Calculated density and volume per atom for crystals that contain bromine

Listed here are 10 crystals that contain bromine together with their density and volume per atom, which were obtained from PBE+D3(BJ) calculations in VASP 6.6.1. No calculation is involved in the mean atomic mass, which follows from the composition given by the formula.

| crystal | density (g/cm³) | mean atomic mass (u) | volume per atom (Å³) |
|---|---|---|---|
| CsBr (CsCl type) | 4.4 | 106 | 40.0 |
| CsSnBr3 (cubic perovskite) | 4.1 | 98 | 39.4 |
| TlBr (CsCl type) | 7.5 | 142 | 31.5 |
| Si2Br3 (P-3m1) | 3.5 | 59 | 28.4 |
| HCBr3 (P6_3) | 3.5 | 51 | 24.1 |
| CrSBr (Pmmn) | 4.2 | 55 | 21.7 |
| Hf2Pd2Se2Br2O3 (P6mm) | 6.9 | 85 | 20.6 |
| Hf2Pd2Se2Br2O3 (P1) | 7.2 | 85 | 19.5 |
| CaHBr (P4/nmm) | 3.5 | 40 | 19.0 |
| Li3BrO (Pm-3m) | 3.3 | 23 | 11.8 |

Of all entries, Li3BrO has the lowest density at 3.3 g/cm³, whereas TlBr reaches 7.5 g/cm³, the highest density listed. Crystals with a higher density tend to have a higher mean atomic mass as well. Compared with CsBr, Hf2Pd2Se2Br2O3 (P1) has a higher density (7.2 g/cm³ vs. 4.4 g/cm³) and still a lower mean atomic mass (85 u vs. 106 u), contrary to the trend. The lower density of CsBr compared with Hf2Pd2Se2Br2O3 (P1) comes from the volume per atom, which is 40.0 Å³ against 19.5 Å³. This larger volume more than makes up for the heavier atoms of CsBr.